Table of distance to the site's neighbours and change in volume per atom for point defects in crystals that contain silicon

The table below gives the distance to the site's neighbours and change in volume per atom of 17 point defects in crystals that contain silicon, calculated with PET-OMat-S in UPET 0.3.1.

| crystal | crystal structure | defect | mean distance to neighbours (Å) | change in volume (%) |
|---|---|---|---|---|
| ZrCoNiSi2 | I-4m2 | Hf-doped, cell of 25 atoms | 2.98 | −0.31 |
| LaPt2Si2 | Cmme | In-doped, cell of 30 atoms | 2.76 | 2.66 |
| PdPt3Si2 | C222 | Au-doped, cell of 24 atoms | 2.75 | 1.05 |
| SiGe5Sn2 | P3m1 | 25% Sb | 2.72 | 1.04 |
| Al2Fe3Si3 | P-1 | Bi-doped, cell of 32 atoms | 2.70 | 4.22 |
| SiGe3Sn4 | P3m1 | Ag-doped, cell of 32 atoms | 2.57 | −0.83 |
| LaMn2Si2 | I4/mmm | 10% Sb, −1.5% biaxial strain in the (001) plane | 2.53 | 2.12 |
| Si | C2/m | 3.12% Al | 2.45 | 1.05 |
| Si3Ge | Cm | 25% As | 2.44 | −0.20 |
| Mn3Si | Fm-3m | 8.33% Co | 2.43 | 0.08 |
| Si7Ge2SnC6 | Pm | Sb-doped, cell of 32 atoms | 2.28 | 2.39 |
| Si5C3 | Pm | Bi-doped, cell of 32 atoms | 2.26 | 2.50 |
| Zn2SiO4 | I-42d | Au-doped, cell of 28 atoms | 2.26 | 2.41 |
| MoSiC2 | P-4m2 | Sb-doped, cell of 32 atoms | 2.17 | 1.43 |
| HfSiO4 | I4_1/amd | 12.5% V | 2.15 | −0.88 |
| Th2SiGeO8 | I-4m2 | In-doped, cell of 48 atoms | 2.03 | 1.99 |
| SiO2 | C2 | N-doped, cell of 36 atoms | 1.65 | 0.71 |

If you look for a link between change in volume per atom and distance to the site's neighbours in these data, you will not find a clear one. The largest change in volume per atom in the table belongs to Bi-doped Al2Fe3Si3, at 4.22 %, and the smallest to HfSiO4 with 12.5% V, at −0.88 %.